Listed here are 7 crystals of space group P-4m2 that contain carbon together with their c-axis product of resistivity and mean free path and lattice parameter a, each obtained from an r2SCAN calculation in the unnamed plane-wave code.

```
crystal  c-axis product of resistivity and mean free path (×10⁻¹⁶ Ω m²)  a (Å)
WSiC2                                                             8.667   3.15
MoSiC2                                                            9.124   3.15
NbSiC2                                                           12.897   3.21
TaSiC2                                                           15.055   3.22
VWC2                                                              9.471   3.25
WGeC2                                                            11.363   3.26
TiWC2                                                            17.328   3.31
```

Of all entries, WSiC2 has the smallest c-axis product of resistivity and mean free path at 8.667 ×10⁻¹⁶ Ω m², and TiWC2 the largest at 17.328 ×10⁻¹⁶ Ω m². As a rule, though with some exceptions, the crystals with the larger c-axis products of resistivity and mean free path also have the larger lattice parameters a. For NbSiC2 (c-axis product of resistivity and mean free path 12.897 ×10⁻¹⁶ Ω m², lattice parameter a 3.21 Å) and VWC2 (c-axis product of resistivity and mean free path 9.471 ×10⁻¹⁶ Ω m², lattice parameter a 3.25 Å), the tendency fails: the larger c-axis product of resistivity and mean free path belongs to NbSiC2, yet its lattice parameter a is smaller. A further case of this kind is TaSiC2 compared with WGeC2. Although TaSiC2 has the larger c-axis product of resistivity and mean free path of the two, at 15.055 ×10⁻¹⁶ Ω m² against 11.363 ×10⁻¹⁶ Ω m², its lattice parameter a is smaller, at 3.22 Å against 3.26 Å.